All ionisation energy and band gap values for the 6 films that contain oxygen below were calculated in GPAW 26.7.0 at the PBE+U level. Each structure entered these calculations after a prior relaxation with PBEsol.

| crystal | crystal structure | film | ionisation energy (eV) | band gap (eV) |
|---|---|---|---|---|
| InCu3O2(0001) | R-3m | 9.7 Å | 4.5 | 0.182 |
| ScIn2Cu3O6(010) | C2/m | 9.8 Å | 4.5 | 0.809 |
| MnWO4(001) | P2/c | 10.0 Å | 6.1 | 1.931 |
| VO2(001) | rutile | 5.6 Å | 6.1 | 1.153 |
| NbVO4(110) | I4_1md | 4.7 Å | 6.3 | 1.649 |
| YVO4(100) | I4_1/amd | 10.7 Å | 7.3 | 2.942 |

There is a general tendency for the band gap to be larger in crystals whose ionisation energy is higher. The tendency does not hold for every pair. NbVO4(110) has the higher ionisation energy (6.3 eV against 6.1 eV for MnWO4(001)), yet its band gap of 1.649 eV is smaller than that of MnWO4(001), at 1.931 eV. A mean band gap of 1.915 eV is found for the 3 crystals that contain vanadium, against 0.974 eV for all other entries.